The table lists the maximum atomic spin moment and gap between filled and empty levels of 9 point defects in crystals that contain hafnium. All values were calculated with LDA in VASP. Before the calculations, each structure was relaxed with r2SCAN.

\begin{tabular}{lrrrr}
\hline
crystal & crystal structure & defect & max. spin moment of an atom (μB) & gap between filled and empty levels (eV) \\
\hline
Hf3N4 & I-43d & Cr-doped, cell of 28 atoms & 1.83 & 0.063 \\
HfSiO4 & I4\_1/amd & Fe-doped, cell of 48 atoms & 1.49 & 0.127 \\
Zr2HfTiO8 & I-42m & Nb-doped, cell of 60 atoms & 0.72 & 0.407 \\
HfSn3O8 & C222 & 12.5\% N & 0.57 & 0.514 \\
Mg2HfGeO6 & R3 & Ge vacancy, cell of 39 atoms & 0.47 & 0.000 \\
HfO2 & P2\_1/c & 12.5\% Cd & 0.33 & 0.000 \\
ZrHf2GeO8 & I-42m & F interstitial, cell of 25 atoms & 0.17 & 0.000 \\
HfTiO4 & Pmc2\_1 & Hf interstitial, cell of 25 atoms & 0.12 & 0.036 \\
ZrHfO4 & I-4m2 & 20\% Y & 0.11 & 0.000 \\
\hline
\end{tabular}

There is a clear tendency here. Where the gap between filled and empty levels is larger, the maximum atomic spin moment is usually larger too. HfSn3O8 with 12.5% N and Cr-doped Hf3N4 go against this. HfSn3O8 with 12.5% N has the larger gap between filled and empty levels (0.514 eV against 0.063 eV), yet its maximum atomic spin moment is smaller (0.57 μB against 1.83 μB).